**Table of formation energy and lattice parameter a for crystals of space group I-4 that contain selenium**

Here are 10 crystals of space group I-4 that contain selenium. The columns show formation energy and lattice parameter a. These are calculated values. The method is PET-OMAD-S, and the program is UPET. The atomic mass column needs no calculation. The formula fixes it.

```
crystal      mean atomic mass (u)  formation energy (eV/atom)   a (Å)
GaCu2BSe4                   65.44                      -0.289  5.3919
ZnCuAgSiSe4                 72.60                      -0.346  5.5704
Cu2ZnSnSe4                  78.38                      -0.367  5.6606
CdCu2GeSe4                  78.50                      -0.304  5.6621
Zn4TeSe2S                   72.39                      -0.620  5.6781
TiHg2Se4                   109.28                      -0.468  5.6902
ZnCu2PbSe4                  89.44                      -0.290  5.7113
Al2CdSe4                    68.89                      -0.769  5.7406
LiGaSiSe4                   60.09                      -0.682  5.8657
LiZnPSe4                    59.88                      -0.484  6.0760
```

LiZnPSe4 has the largest lattice parameter a in the table, at 6.0760 Å. GaCu2BSe4 has the smallest, at 5.3919 Å. The lattice parameter a and the formation energy tend to move in opposite directions. A larger lattice parameter a usually comes with a lower formation energy. ZnCu2PbSe4 and Cu2ZnSnSe4 break this trend. ZnCu2PbSe4 has the larger lattice parameter a of the two, 5.7113 Å against 5.6606 Å. Yet its formation energy is higher: -0.290 eV/atom against -0.367 eV/atom. A further exception follows. For LiZnPSe4, the lattice parameter a is 6.0760 Å. For Al2CdSe4, it is 5.7406 Å. So LiZnPSe4 has the larger lattice parameter a. But the formation energy of LiZnPSe4 is higher, at -0.484 eV/atom against -0.769 eV/atom for Al2CdSe4.